Calculated defect formation energy and maximum shift of a host atom of point defects in crystals that contain cobalt

Here we look at 9 point defects in crystals that contain cobalt. Their defect formation energy and maximum shift of a host atom were calculated in SevenNet with SevenNet-l3i5, and the table below shows the results.

| crystal | crystal structure | defect | defect formation energy (eV) | max. shift of a host atom (Å) |
|---|---|---|---|---|
| CaCo2P2 | I4/mmm | Ca vacancy, cell of 24 atoms | 2.712 | 0.018 |
| CoSb3 | Im-3 | Co vacancy, cell of 31 atoms | 0.632 | 0.025 |
| FeCoSi4 | R-3m | Fe vacancy, cell of 23 atoms | 1.368 | 0.055 |
| CoNi3Pd4 | R-3m | Ni-on-Co antisite, cell of 32 atoms | -0.112 | 0.074 |
| CoNiSi4 | R-3m | Ni interstitial, cell of 25 atoms | 0.420 | 0.106 |
| Fe3Co2 | I4/mmm | Co-on-Fe antisite (next to 8 Co), cell of 25 atoms | 1.276 | 0.111 |
| CoSi2 | fluorite | Co-on-Si antisite, cell of 48 atoms | 2.617 | 0.164 |
| TaNbCo4 | F-43m | Co-on-Ta antisite, cell of 24 atoms | 0.669 | 0.228 |
| Al5Co | P2/m | Co vacancy, +2% biaxial strain in the (001) plane, cell of 23 atoms | 0.798 | 0.283 |

The maximum shift of a host atom ranges from 0.018 Å for the Ca vacancy in CaCo2P2 up to 0.283 Å for the Co vacancy in Al5Co. For this set of crystals, the defect formation energy neither rises nor falls in any recognisable way with the maximum shift of a host atom. The defect energies are for neutral defects, with atoms exchanged with the pure elements.